Calculations with PBE in GPAW were carried out for 18 crystals of three elements, and the resulting mean nearest-neighbour distance and density of states near the Fermi level are collected below.

\begin{tabular}{lrrr}
\hline
crystal & structure & mean nearest-neighbour distance (Å) & DOS within 0.2 eV of the Fermi level (states/eV per atom) \\
\hline
Ti2Si3Ge & C2 & 2.5691 & 0.4 \\
SrVO3 & cubic perovskite & 2.0965 & 0.3 \\
TiAlCo & P3m1 & 2.4832 & 1.1 \\
HfTi3N4 & Pm-3m & 2.1742 & 0.4 \\
Mn2Co3Ni3 & P4mm & 2.4943 & 1.4 \\
SiGeC & P3m1 & 1.9815 & 0.2 \\
TiRuSn & P6\_3/mmc & 2.6919 & 0.7 \\
HfNb2O6 & C222 & 1.9080 & 0.6 \\
GePb3C2 & P3m1 & 2.3925 & 0.2 \\
VMoH & Cm & 1.7973 & 0.4 \\
Ta3NbP4 & Pmm2 & 2.5427 & 0.2 \\
ZnCuAu & Imma & 2.6170 & 0.3 \\
Hg2BiCl & R3m & 2.8872 & 0.2 \\
CuAg2Sn & Pmm2 & 2.8768 & 0.3 \\
Sc3CoC4 & Immm & 1.8725 & 0.4 \\
BePbAs2 & R3m & 2.4285 & 0.1 \\
Ta2AlCu & Pmmm & 2.7864 & 0.5 \\
TiMoGe2 & P4mm & 2.6853 & 0.5 \\
\hline
\end{tabular}

No clear relation between the density of states near the Fermi level and the mean nearest-neighbour distance is found in this table. For Hg2BiCl, a mean nearest-neighbour distance of 2.8872 Å is obtained, the largest in the table. The smallest, 1.7973 Å, is obtained for VMoH.